This table contains maximum shift of a host atom and outward shift of the neighbours of 11 gallium vacancies, computed at the PBEsol level with the unnamed plane-wave code.

<table>
<tr><th>crystal</th><th>crystal structure</th><th>defect</th><th>max. shift of a host atom (Å)</th><th>mean outward shift of neighbours (Å)</th></tr>
<tr><td>Al2GaAs3</td><td>P3m1</td><td>Ga vacancy, +1% biaxial strain in the (0001) plane, cell of 53 atoms</td><td>0.3</td><td>-0.167</td></tr>
<tr><td>SrGa2NiPt</td><td>P4/nmm</td><td>Ga vacancy (4-fold site), cell of 29 atoms</td><td>0.1</td><td>0.053</td></tr>
<tr><td>GaInS2</td><td>–</td><td>Ga vacancy, sheet, cell of 35 atoms</td><td>1.3</td><td>-0.550</td></tr>
<tr><td>GaInTe2</td><td>Pm</td><td>Ga vacancy (site 3 of 3), cell of 23 atoms</td><td>0.2</td><td>-0.016</td></tr>
<tr><td>Ga2AsP</td><td>Pm</td><td>Ga vacancy (site 6 of 6), cell of 23 atoms</td><td>0.2</td><td>-0.138</td></tr>
<tr><td>AlGa3P2N2</td><td>Cm</td><td>Ga vacancy (next to 2 N), cell of 31 atoms</td><td>0.6</td><td>0.283</td></tr>
<tr><td>Ga2Ag2Te3S</td><td>C2</td><td>Ga vacancy, cell of 31 atoms</td><td>0.4</td><td>-0.226</td></tr>
<tr><td>GaIn</td><td>CsCl type</td><td>Ga vacancy, cell of 31 atoms</td><td>0.1</td><td>-0.115</td></tr>
<tr><td>AlGa2In3N6</td><td>Cm</td><td>Ga vacancy (site 2 of 2), cell of 35 atoms</td><td>0.3</td><td>0.262</td></tr>
<tr><td>AlGaS3</td><td>R3c</td><td>Ga vacancy, cell of 39 atoms</td><td>0.2</td><td>0.020</td></tr>
<tr><td>Ga4InCu3O8</td><td>Pmm2</td><td>Ga vacancy (site 1 of 2), cell of 31 atoms</td><td>3.3</td><td>0.140</td></tr>
</table>

In these data, the outward shift of the neighbours gives no clear indication of the maximum shift of a host atom.